Here are 15 crystals of four elements together with their longitudinal speed of sound and elastic constant C12. These values are calculated, not measured: the method is PW91, and the program is SIESTA. The mean atomic mass listed here follows from the formula and does not depend on the calculations.

| crystal | mean atomic mass (u) | longitudinal speed of sound (km/s) | C12 (GPa) |
|---|---|---|---|
| Cd3TeSeS (P3m1) | 96.0 | 3.50 | 39 |
| Cs2NaInF6 (Fm-3m) | 51.8 | 3.76 | 25 |
| LuZnAlPd (F-43m) | 93.4 | 4.03 | 96 |
| AlIn2SbAs2 (I-4m2) | 88.0 | 4.12 | 23 |
| Ba3In2Cl2O5 (I4/mmm) | 66.0 | 4.29 | 79 |
| Mg3TeSeS (P3m1) | 51.9 | 4.57 | 31 |
| AlIn2SbP2 (I-4m2) | 73.4 | 4.62 | 25 |
| Ba2SnPbO6 (P4/mmm) | 69.7 | 5.37 | 53 |
| BaCaTi2O6 (P4mm) | 36.9 | 5.51 | 73 |
| MgZnIn4O8 (F-43m) | 48.4 | 5.93 | 107 |
| Sr2NbSnO6 (P4/mmm) | 48.3 | 6.11 | 39 |
| LiZnAlF6 (P312) | 23.7 | 6.11 | 56 |
| ScV2BrN2 (P-6m2) | 42.5 | 6.50 | 56 |
| TiWCN (R3m) | 64.4 | 7.05 | 165 |
| SrTi2PbO6 (Fm-3m) | 48.7 | 7.07 | 116 |

Comparing the columns, crystals with a higher longitudinal speed of sound mostly have a lower mean atomic mass. A departure from this is found for AlIn2SbP2 and Cs2NaInF6. Although the longitudinal speed of sound of AlIn2SbP2 is higher (4.62 km/s versus 3.76 km/s), its mean atomic mass is higher (73.4 u versus 51.8 u). Splitting the table helps here. The 3 crystals that contain titanium average 6.54 km/s in longitudinal speed of sound, while the rest average 4.91 km/s.